Below, 10 films with (110) faces that contain boron are listed together with their mean nearest-neighbour distance, work function and net spin moment per atom. All values were obtained from calculations with PBEsol in VASP.

```
crystal	crystal structure	film	mean nearest-neighbour distance (Å)	work function (eV)	net moment per atom (μB)
FeNiB(110)	Fmmm	3.6 Å	1.963	4.6	0.773
CoNiB(110)	Fmmm	3.6 Å	1.937	4.7	0.431
FeCoNi2B2(110)	Fmm2	7.2 Å	2.018	4.7	0.566
FeCoB(110)	Fmmm	5.3 Å	2.029	4.5	1.049
NdB6(110)	Pm-3m	5.8 Å	1.853	5.0	0.522
Fe3NiB2(110)	Fmm2	5.4 Å	2.041	4.5	1.108
FeNiB2(110)	Amm2	6.2 Å	1.910	5.4	0.113
CoNi3B2(110)	Fmm2	5.4 Å	2.016	4.9	0.105
MnCoNi2B2(110)	Fmm2	7.2 Å	2.017	4.6	0.583
FeNi3B2(110)	Fmm2	7.2 Å	2.019	4.7	0.418
```

- Values of mean nearest-neighbour distance extend from 1.853 Å, calculated for NdB6(110), up to 2.041 Å, calculated for Fe3NiB2(110).
- As a rule, crystals whose mean nearest-neighbour distance is larger have a smaller work function.
- The tendency is not followed by FeCoNi2B2(110) and FeNiB(110). Although the mean nearest-neighbour distance of FeCoNi2B2(110) is larger (2.018 Å against 1.963 Å), its work function is larger than that of FeNiB(110) (4.7 eV against 4.6 eV).